We calculated the band gaps of 12 crystals that contain cadmium with r2SCAN, running VASP 6.6.1, and the values are set out in the table below. The mean atomic mass was not a result of the calculations. It followed directly from the formula.

```
crystal       structure  mean atomic mass (u)  band gap (eV)
ZnCd3SeS3           R3m                 72.22           1.54
Cd8Se5S3            R3m                 86.89           1.06
MgCdHg2S4          Pmm2                 83.27           1.05
MgCd3HgSe5           Cm                 95.70           0.94
BaSrCd4As4        P-3m1                 97.43           0.65
Cd3Cu2Sn3O8          C2                 59.28           0.60
Ba3CdO4            Amm2                 73.55           0.58
ZnCdO2           Pmc2_1                 52.45           0.45
NaCdSb           P4/nmm                 85.72           0.44
Cd3Hg2Te3Se2        R3m                127.92           0.00
CdSiN2            P-6m2                 42.13           0.00
Cd4Sb2O          I4/mmm                101.31           0.00
```

With a mean atomic mass of 86.89 u for Cd8Se5S3 and 85.72 u for NaCdSb, the two were almost equal in this respect, yet their band gap differed clearly, at 1.06 eV against 0.44 eV. In this table, knowing the mean atomic mass of a crystal said little about its band gap. The 3 crystals that contain sulfur had a mean band gap of 1.22 eV, the others one of 0.41 eV.